The table holds calculated density of states near the Fermi level, density and lattice parameter a of 12 crystals of the CsCl type. Method: SCAN. Program: GPAW 26.7.0. The mean atomic mass is not a calculated result. It follows from the formula.

```json
[
  {"crystal": "InIr", "DOS within 0.2 eV of the Fermi level (states/eV per atom)": 0.560, "mean atomic mass (u)": 153.5, "density (g/cm³)": 15.527, "a (Å)": 3.20},
  {"crystal": "ZnAu", "DOS within 0.2 eV of the Fermi level (states/eV per atom)": 0.221, "mean atomic mass (u)": 131.2, "density (g/cm³)": 14.176, "a (Å)": 3.13},
  {"crystal": "TiRh", "DOS within 0.2 eV of the Fermi level (states/eV per atom)": 1.342, "mean atomic mass (u)": 75.4, "density (g/cm³)": 8.516, "a (Å)": 3.09},
  {"crystal": "CaIn", "DOS within 0.2 eV of the Fermi level (states/eV per atom)": 0.445, "mean atomic mass (u)": 77.4, "density (g/cm³)": 4.601, "a (Å)": 3.82},
  {"crystal": "CuPd", "DOS within 0.2 eV of the Fermi level (states/eV per atom)": 0.884, "mean atomic mass (u)": 85.0, "density (g/cm³)": 10.702, "a (Å)": 2.98},
  {"crystal": "AlGa", "DOS within 0.2 eV of the Fermi level (states/eV per atom)": 0.400, "mean atomic mass (u)": 48.4, "density (g/cm³)": 4.766, "a (Å)": 3.23},
  {"crystal": "CaCd", "DOS within 0.2 eV of the Fermi level (states/eV per atom)": 0.573, "mean atomic mass (u)": 76.2, "density (g/cm³)": 4.656, "a (Å)": 3.79},
  {"crystal": "ScCd", "DOS within 0.2 eV of the Fermi level (states/eV per atom)": 0.725, "mean atomic mass (u)": 78.7, "density (g/cm³)": 6.085, "a (Å)": 3.50},
  {"crystal": "ZrHf", "DOS within 0.2 eV of the Fermi level (states/eV per atom)": 1.693, "mean atomic mass (u)": 134.9, "density (g/cm³)": 10.196, "a (Å)": 3.53},
  {"crystal": "MgAl", "DOS within 0.2 eV of the Fermi level (states/eV per atom)": 0.360, "mean atomic mass (u)": 25.6, "density (g/cm³)": 2.197, "a (Å)": 3.38},
  {"crystal": "InNi", "DOS within 0.2 eV of the Fermi level (states/eV per atom)": 0.433, "mean atomic mass (u)": 86.8, "density (g/cm³)": 9.690, "a (Å)": 3.10},
  {"crystal": "SiPb", "DOS within 0.2 eV of the Fermi level (states/eV per atom)": 0.569, "mean atomic mass (u)": 117.6, "density (g/cm³)": 8.413, "a (Å)": 3.59}
]
```

InIr has the highest density in the table, 15.527 g/cm³. The lowest density belongs to MgAl, with 2.197 g/cm³. Sorted by density, the crystals show a mostly rising mean atomic mass. A crystal with a higher density usually has a higher mean atomic mass. Compare TiRh and CaIn. For TiRh, the density is 8.516 g/cm³, for CaIn it is 4.601 g/cm³. So the density of TiRh is higher. But the mean atomic mass of TiRh, 75.4 u, is lower than that of CaIn, 77.4 u. Volume per atom: 27.952 Å³ for CaIn, 14.699 Å³ for TiRh. This difference outweighs the heavier atoms of CaIn. So CaIn is less dense. Density is mean atomic mass over volume per atom.